**Band gap and electron affinity of films with (11-20) faces**

Listed here are the band gap and electron affinity of 11 films with (11-20) faces. All values were obtained from LDA calculations run in SIESTA. The crystal structures had been relaxed beforehand with PBEsol, a different method from the one used here.

```
crystal,crystal structure,film,band gap (eV),electron affinity (eV)
Li4CuAuSb2(11-20),R3m,9.0 Å,0.1,3.29
SnPbSeS(11-20),R3m,6.3 Å,0.3,4.11
AlBAsN(11-20),R3m,9.8 Å,0.7,4.18
HfSiC2(11-20),R3m,8.2 Å,0.7,3.14
Ge3Sn(11-20),R3m,"8.3 Å, H-capped",0.8,3.74
Al2AsP(11-20),R3m,7.9 Å,1.2,4.40
In3SbAs2(11-20),P3m1,4.4 Å,1.4,3.70
TaNbAg2O6(11-20),R-3,10.9 Å,1.7,4.24
Ga3In2P5(11-20),R3m,4.0 Å,1.8,3.86
MgAlGaO4(11-20),R3m,7.9 Å,2.5,3.57
ScZnGaO4(11-20),R3m,4.9 Å,2.6,3.36
```

No clear relation between electron affinity and band gap is seen in this table. Of all entries, Al2AsP(11-20) has the largest electron affinity, at 4.40 eV, while HfSiC2(11-20) has the smallest electron affinity, at 3.14 eV.